### Point defects in crystals that contain silicon: distance to the site's neighbours and change in volume per atom

Below are 9 point defects in crystals that contain silicon. Their distance to the site's neighbours and change in volume per atom come from calculations with PBEsol in the unnamed plane-wave code.

| crystal | crystal structure | defect | mean distance to neighbours (Å) | change in volume (%) |
|---|---|---|---|---|
| CdSiP2 | I-42d | Mo-doped, cell of 40 atoms | 2.33 | −0.911 |
| ScInSi2O7 | C2 | Zn-doped, cell of 44 atoms | 2.14 | −0.693 |
| Ti2SiGe | P2/m | Zn-doped, +1.5% biaxial strain in the (001) plane, cell of 24 atoms | 2.78 | −0.492 |
| PtSi | Pnma | Al-doped, cell of 32 atoms | 2.65 | 0.283 |
| WMo2Si6 | C222 | Ga-doped, cell of 36 atoms | 2.63 | 0.474 |
| CaSiO3 | cubic perovskite | H-doped, cell of 40 atoms | 1.83 | 1.439 |
| Si3Ge3Sn2 | Cm | Sb-doped, cell of 32 atoms | 2.72 | 1.698 |
| SiGe | zinc blende | 12.5% In | 2.53 | 3.658 |
| LiSiBO4 | I-4 | Zn-doped, cell of 35 atoms | 1.87 | 5.741 |

For these crystals, the change in volume per atom does not follow the distance to the site's neighbours in any clear way. Of all the crystals, Zn-doped LiSiBO4 has the largest change in volume per atom (5.741 %). Mo-doped CdSiP2 has the smallest change in volume per atom (−0.911 %).